**Product of resistivity and mean free path and formation energy of crystals that contain tungsten**

This table reports the product of resistivity and mean free path and formation energy of 7 crystals that contain tungsten, calculated with r2SCAN using VASP.

```
crystal           resistivity × mean free path (×10⁻¹⁶ Ω m²)  formation energy (eV/atom)
WSi2C3 (P3m1)                                          24.16                       0.057
WSiGe (Fdd2)                                           20.28                       0.089
W2SiC (Pmm2)                                           14.85                       0.136
WSiAs (P4/nmm)                                         12.70                      -0.051
TaWMoC2 (R3m)                                          12.02                      -0.157
Ru3WSi2 (P4/mmm)                                       11.19                      -0.460
NbWC (P4/nmm)                                           8.37                      -0.431
```

Moving to entries with a higher formation energy, one usually finds that the product of resistivity and mean free path is larger as well. This does not hold for W2SiC compared with WSi2C3. With a higher formation energy, 0.136 eV/atom versus 0.057 eV/atom, W2SiC nonetheless has a smaller product of resistivity and mean free path, 14.85 ×10⁻¹⁶ Ω m² versus 24.16 ×10⁻¹⁶ Ω m².